Density of states near the Fermi level and surface energy for films that contain silver

The table lists the density of states near the Fermi level and surface energy of 7 films that contain silver, calculated with PBEsol in Quantum ESPRESSO.

| crystal | crystal structure | film | DOS within 0.2 eV of the Fermi level (states/eV per atom) | surface energy (J/m²) |
|---|---|---|---|---|
| AgF(001) | rock salt | 7.3 Å | 0.27 | 0.308 |
| Mg2Ag(001) | I4/mmm | 10.1 Å | 0.32 | 0.780 |
| Al2CuAg(110) | P4mm | 7.9 Å | 0.39 | 1.194 |
| Ag2Pd(100) | C2/m | 9.2 Å | 0.32 | 1.223 |
| ZrAgGe(001) | I4/mmm | 7.2 Å | 0.37 | 1.607 |
| NiCu2Ag(100) | I-4m2 | 3.7 Å | 0.66 | 1.618 |
| Hf4CuAg(100) | C2/m | 5.7 Å | 2.41 | 2.825 |

Crystals with a higher density of states near the Fermi level mostly have a higher surface energy. Against this, Al2CuAg(110) has a higher density of states near the Fermi level than Ag2Pd(100) (0.39 states/eV per atom against 0.32 states/eV per atom) but a lower surface energy (1.194 J/m² against 1.223 J/m²). Crystals that contain copper (3 in the table) average 1.879 J/m² in surface energy, the remaining ones 0.980 J/m².